### Density of states near the Fermi level and change in volume per atom of point defects in crystals that contain tin

The following table gives the density of states near the Fermi level and change in volume per atom for 16 point defects in crystals that contain tin. Every entry is the result of an HSE06 calculation performed with the unnamed plane-wave code.

| crystal | crystal structure | defect | DOS within 0.4 eV of the Fermi level (states/eV per atom) | change in volume (%) |
|---|---|---|---|---|
| Cu3Sn | P6_3/mmc | Mn-doped, cell of 24 atoms | 0.23 | 1.526 |
| CuPd2Sn | Pmmm | 12.5% Au | 0.33 | 1.502 |
| Sn5Se7 | C2/m | 6.67% Bi | 0.21 | 0.943 |
| Pt3Sn4 | R-3m | 6.25% Pb | 0.28 | 0.770 |
| V3Sn | Pm-3n | 8.33% Mo | 0.75 | 0.761 |
| AuSn | NiAs type | 12.5% Ag | 0.32 | 0.131 |
| CoSn2 | I4/mcm | 6.25% Sb | 0.34 | 0.048 |
| Ba5Ga5Sn | P-6m2 | Sr-doped, cell of 33 atoms | 0.32 | -0.724 |
| ZrHfSn | P-62m | Ti-doped, cell of 27 atoms | 0.43 | -0.908 |
| Nb3Sn | Pm-3n | Ga-doped, cell of 32 atoms | 0.93 | -0.951 |
| Ir5Sn7 | I4mm | Co-doped, cell of 36 atoms | 0.28 | -0.973 |
| Au5Sn | R32 | 25% Rh | 0.30 | -2.145 |
| IrSn2 | fluorite | 12.5% Ge | 0.38 | -2.284 |
| Sn | diamond | Ni-doped, cell of 32 atoms | 0.24 | -2.448 |
| In3Au4Sn3 | P3m1 | 25% Pt | 0.29 | -2.983 |
| Pt2Sn3 | P6_3/mmc | 16.7% Al | 0.24 | -3.703 |

I can see no clear relation between change in volume per atom and density of states near the Fermi level in this table. The density of states near the Fermi level ranges from 0.21 states/eV per atom for Sn5Se7 with 6.67% Bi to 0.93 states/eV per atom for Ga-doped Nb3Sn.